For 7 crystals of space group I-4m2 I calculated the elastic constant C13, minimum optical phonon frequency and longitudinal speed of sound with GFN1-xTB, running the calculations in tblite. The results are in the table that follows.

| crystal | C13 (GPa) | min. optical phonon at Γ (cm⁻¹) | longitudinal speed of sound (km/s) |
|---|---|---|---|
| AlIn2AsP2 | 55.04 | 32.3 | 4.67 |
| Ga2InAs3 | 49.69 | 34.9 | 4.12 |
| Al3Ga4As6P | 46.70 | 41.2 | 4.82 |
| Be4CdTe5 | 54.57 | 47.2 | 4.85 |
| Al3As2P | 54.63 | 62.3 | 5.71 |
| Al2GaAs2P | 50.14 | 64.6 | 5.32 |
| TiSi4C5 | 134.97 | 137.0 | 9.82 |

I find the highest minimum optical phonon frequency for TiSi4C5, 137.0 cm⁻¹, and the lowest for AlIn2AsP2, 32.3 cm⁻¹. On the whole, the minimum optical phonon frequency is higher where the longitudinal speed of sound is higher, though not in every case. The tendency does not hold for AlIn2AsP2 and Ga2InAs3. The longitudinal speed of sound of AlIn2AsP2 is 4.67 km/s and that of Ga2InAs3 is 4.12 km/s, but the minimum optical phonon frequency of AlIn2AsP2, 32.3 cm⁻¹, is lower than the 34.9 cm⁻¹ of Ga2InAs3.